With UPET, the minimum optical phonon frequency, elastic constant C12 and elastic constant C33 were computed at the PET-OMat-S level for 18 crystals of space group P4/mmm, which are collected in the following table.

| crystal | min. optical phonon at Γ (cm⁻¹) | C12 (GPa) | C33 (GPa) |
|---|---|---|---|
| NiMo | 176 | 102 | 275.1 |
| ZnFe2Co | 168 | 121 | 205.8 |
| Al4Ni3Rh | 126 | 159 | 217.4 |
| NbAl3Ni2 | 124 | 89 | 200.4 |
| NbRu6Mo | 118 | 215 | 371.9 |
| TaAl2Co | 110 | 133 | 248.8 |
| PdRuSi4 | 103 | 121 | 163.5 |
| TaNbRu6 | 101 | 204 | 351.7 |
| YSc7N8 | 96 | 76 | 366.6 |
| NbMo2 | 92 | 147 | 376.6 |
| Sr2HfMnO6 | 74 | 72 | 308.6 |
| YSn2Pb | 70 | 46 | 78.2 |
| In4NiCu | 67 | 46 | 99.1 |
| Fe6Ni5Pt | 50 | −40 | 208.0 |
| La2ZnRh | 46 | 47 | 75.5 |
| RbSr3AsSe2 | 16 | 5 | 92.1 |
| VNi2RuSi8 | −104 | 67 | 236.3 |
| BaRu2Sb2S | −208 | 70 | 74.7 |

Of all entries, NiMo has the highest minimum optical phonon frequency, at 176 cm⁻¹, and BaRu2Sb2S the lowest, at −208 cm⁻¹. In general, a higher elastic constant C12 goes with a higher minimum optical phonon frequency in this table, although the relation does not hold for every pair. One deviation is found for TaNbRu6 and NiMo. The elastic constant C12 is 204 GPa for TaNbRu6 and 102 GPa for NiMo, while the minimum optical phonon frequency is 101 cm⁻¹ and 176 cm⁻¹, so the minimum optical phonon frequency of TaNbRu6 is lower despite its higher elastic constant C12. Of the crystals listed, 5 contain ruthenium. Their mean minimum optical phonon frequency is 2 cm⁻¹, against 93 cm⁻¹ for the remaining entries.

It should be understood that a negative frequency in the table represents an imaginary one. Such a mode shows that the structure, as given, is not stable. Calculations of this kind do not show whether all of these crystals can be made. Some of them exist only on paper.